**Fermi velocity and density of states near the Fermi level computed for crystals that contain germanium**

We calculated the Fermi velocity and density of states near the Fermi level of 14 crystals that contain germanium with LDA, using FLEUR MaX-R8.1, and the results are collected in the following table. These calculations were performed on structures relaxed earlier with PBE. The mean atomic mass listed in the table follows from the composition and requires no calculation.

```
crystal   structure  mean atomic mass (u)  mean Fermi velocity (×10⁵ m/s)  DOS within 0.2 eV of the Fermi level (states/eV per atom)
MnGeN2         P3m1                 38.90                           2.388                                                      0.516
Ni2SiGe        Pmm2                 54.53                           5.740                                                      0.322
Ti2Ge          R-3m                 56.12                           1.899                                                      0.617
VFeCoGe       F-43m                 59.59                           1.753                                                      0.632
SrAlGe        P-6m2                 62.41                           5.901                                                      0.432
AlGeAsSe     P4/mmm                 63.38                           9.225                                                      0.204
SiGeSn2        P3m1                 84.53                           4.215                                                      0.262
VFeIrGe       F-43m                 92.91                           1.826                                                      0.929
CuAuGe2       P-3m1                101.44                           9.803                                                      0.358
BaHfGeCl        R3m                105.98                           3.440                                                      0.627
PtGe2        P6/mmm                113.45                           5.632                                                      0.730
Pt2SiGe      P4/mmm                122.72                           7.260                                                      0.461
TaGe       P6_3/mmc                126.79                           4.054                                                      0.846
GePbBiP         R3m                129.95                           6.808                                                      0.399
```

The density of states near the Fermi level tends to be lower where the Fermi velocity is higher, although the trend is not strict. One departure from the trend involves Pt2SiGe and SiGeSn2: Pt2SiGe has the higher Fermi velocity of the two (7.260 ×10⁵ m/s versus 4.215 ×10⁵ m/s) but the higher density of states near the Fermi level (0.461 states/eV per atom versus 0.262 states/eV per atom).

The mean density of states near the Fermi level is 0.348 states/eV per atom for the 3 crystals that contain silicon and 0.572 states/eV per atom for the rest of the set. The Fermi velocity of Ni2SiGe (5.740 ×10⁵ m/s) is close to that of PtGe2 (5.632 ×10⁵ m/s), whereas the density of states near the Fermi level is clearly different, 0.322 states/eV per atom against 0.730 states/eV per atom.